## Crystals of space group Pmm2: mean nearest-neighbour distance, minimum direct gap and effective hole mass

Listed here are 17 crystals of space group Pmm2 together with their mean nearest-neighbour distance, minimum direct gap and effective hole mass, each calculated with LDA in CP2K 2026.2.

```
crystal     mean nearest-neighbour distance (Å)  minimum direct gap (eV)  hole mass (mₑ)
Al2GaInSb4                               2.6501                    0.612             0.1
Al4BiSb3                                 2.6498                    1.103             0.2
Al2GaBAs4                                2.3205                    0.701             0.2
Zn6Te2SeS3                               2.3901                    1.075             0.2
Ti2BrN2Cl                                2.1464                    0.494             0.3
B4SbAsP2                                 2.0099                    0.858             0.3
GaB3As2N2                                1.6199                    1.124             0.3
Al2GaBP4                                 2.2260                    0.671             0.3
Y2ScAlN4                                 2.0718                    1.330             0.4
Y2AlGaN4                                 2.0130                    1.426             0.5
TiSnPb2O6                                2.0196                    2.145             0.5
VInPb2O6                                 1.9460                    1.150             0.6
Al2GaBN4                                 1.7893                    3.000             0.7
MgZnI2Br2                                2.5398                    2.249             1.0
Ga2B2AsN3                                1.7029                    1.417             1.1
MgCdSnO3                                 2.0112                    0.933             1.6
ZnCd2SnO4                                2.0381                    1.576             4.0
```

On the whole, the minimum direct gap is larger where the effective hole mass is larger, though the tendency is not strict. Comparing MgCdSnO3 with Y2AlGaN4 gives a counterexample. The effective hole mass is larger for MgCdSnO3 (1.6 mₑ against 0.5 mₑ), while the minimum direct gap is smaller (0.933 eV against 1.426 eV). The same departure is seen for Ti2BrN2Cl relative to Al4BiSb3. Although Ti2BrN2Cl has the larger effective hole mass (0.3 mₑ against 0.2 mₑ for Al4BiSb3), its minimum direct gap, 0.494 eV, is smaller than that of Al4BiSb3, which is 1.103 eV. For the 3 entries that contain tin, the effective hole mass averages 2.0 mₑ. The remaining entries average 0.4 mₑ.